Titanium vacancies, with calculated outward shift of the neighbours and maximum shift of a host atom

Listed below are 12 titanium vacancies. For each, the outward shift of the neighbours and maximum shift of a host atom were calculated with PBE, using the unnamed code.

| crystal | crystal structure | defect | mean outward shift of neighbours (Å) | max. shift of a host atom (Å) |
|---|---|---|---|---|
| TiAlNi2 | Heusler | Ti vacancy, cell of 31 atoms | 0.03 | 0.04 |
| Ti2NbAlC2 | P3m1 | Ti vacancy (site 1 of 4), cell of 47 atoms | 0.05 | 0.05 |
| Ti2AlNi2P | R3m | Ti vacancy (4-fold site), cell of 23 atoms | -0.03 | 0.06 |
| HfTi5W2C8 | C2/m | Ti vacancy (site 1 of 3), cell of 31 atoms | 0.05 | 0.09 |
| Ti3Ta3Cu2Ru4 | P-3m1 | Ti vacancy (8-fold site), cell of 35 atoms | 0.02 | 0.09 |
| Ti6CN5 | Cmmm | Ti vacancy (site 4 of 4), cell of 23 atoms | 0.06 | 0.11 |
| Ba2ZrTiO6 | Fm-3m | Ti vacancy, cell of 39 atoms | 0.13 | 0.13 |
| HfTi2N3 | P2/m | Ti vacancy (site 1 of 3), cell of 23 atoms | 0.11 | 0.13 |
| Zr3TiN4 | P4/mmm | Ti vacancy, +0.75% biaxial strain in the (001) plane, cell of 31 atoms | 0.13 | 0.13 |
| TiTeS | – | Ti vacancy, sheet, cell of 35 atoms | 0.08 | 0.16 |
| Ti5SnN6 | C2/m | Ti vacancy (site 3 of 3), cell of 23 atoms | 0.14 | 0.18 |
| BaSrTi2O6 | P4mm | Ti vacancy (6-fold site), cell of 29 atoms | 0.18 | 0.38 |

The maximum shift of a host atom ranges from 0.04 Å for the Ti vacancy in TiAlNi2 to 0.38 Å for the Ti vacancy in BaSrTi2O6. Crystals with a larger outward shift of the neighbours mostly have a larger maximum shift of a host atom as well. This is a tendency, and exceptions occur. The Ti vacancy in Ti2NbAlC2 and the Ti vacancy in Ti3Ta3Cu2Ru4 go against this tendency. The Ti vacancy in Ti2NbAlC2 has the larger outward shift of the neighbours of the two (0.05 Å against 0.02 Å). Yet its maximum shift of a host atom is smaller (0.05 Å against 0.09 Å). The 3 crystals that contain aluminium have a mean maximum shift of a host atom of 0.05 Å. The other crystals have a mean of 0.16 Å.